The longitudinal speed of sound, effective electron mass and Young's modulus of 9 crystals that contain titanium appear in the table that follows. They come from calculations with PBEsol, carried out in the unnamed code.

| crystal | structure | longitudinal speed of sound (km/s) | electron mass (mₑ) | Young's modulus (GPa) |
|---|---|---|---|---|
| Ti4Pd3PtGe4 | P-43m | 5.3 | 1.01 | 152.53 |
| BaSrZrTiO6 | F-43m | 7.3 | 0.58 | 251.76 |
| TiZn2GeO6 | R3 | 7.5 | 1.57 | 248.26 |
| SrCaTi2O6 | P4/mmm | 8.6 | 0.53 | 281.49 |
| Ti3GeO8 | C2/m | 9.0 | 0.77 | 297.34 |
| TiO2 | Pbcn | 8.8 | 1.94 | 233.45 |
| HfTiPb2O6 | P4/mmm | 5.7 | 0.26 | 239.71 |
| ZrHfTi2O8 | Pm | 4.5 | 1.65 | 59.60 |
| TiO2 | P6_222 | 6.6 | 1.15 | 37.57 |

Crystals with a higher Young's modulus tend, on the whole, to have a higher longitudinal speed of sound as well. Compare BaSrZrTiO6 with TiO2 (Pbcn): BaSrZrTiO6 has the higher Young's modulus, 251.76 GPa as against 233.45 GPa, and yet its longitudinal speed of sound (7.3 km/s) is lower than that of TiO2 (Pbcn) (8.8 km/s). The highest longitudinal speed of sound in the table belongs to Ti3GeO8, at 9.0 km/s, and the lowest to ZrHfTi2O8, at 4.5 km/s. It should be borne in mind that such calculations cannot tell us whether every one of these crystals can be made. Some exist only on paper.